# A table of Debye temperature and Poisson's ratio for crystals with the antifluorite structure

What the table holds is the Debye temperature and Poisson's ratio of 7 crystals with the antifluorite structure, and every value comes from an optB88-vdW calculation run in VASP.

```
crystal  elastic Debye temperature (K)  Poisson's ratio
Ga2Au                            154.7            0.399
Li2Te                            273.0            0.214
Al2Au                            282.9            0.338
Li2Se                            385.6            0.190
Al2Co                            468.1            0.312
Li2S                             596.9            0.181
Li2O                             963.0            0.166
```

On the whole, Poisson's ratio and Debye temperature pull in opposite directions, in the sense that crystals whose Poisson's ratio is higher mostly have a lower Debye temperature. One exception is Al2Au against Li2Te: Al2Au has the higher Poisson's ratio (0.338 against 0.214), yet its Debye temperature is higher, 282.9 K against 273.0 K. For Li2O 0.166, Li2S 0.181, Li2Se 0.190, Li2Te 0.214, where one element steps down a group, the Poisson's ratio increases from each crystal to the next.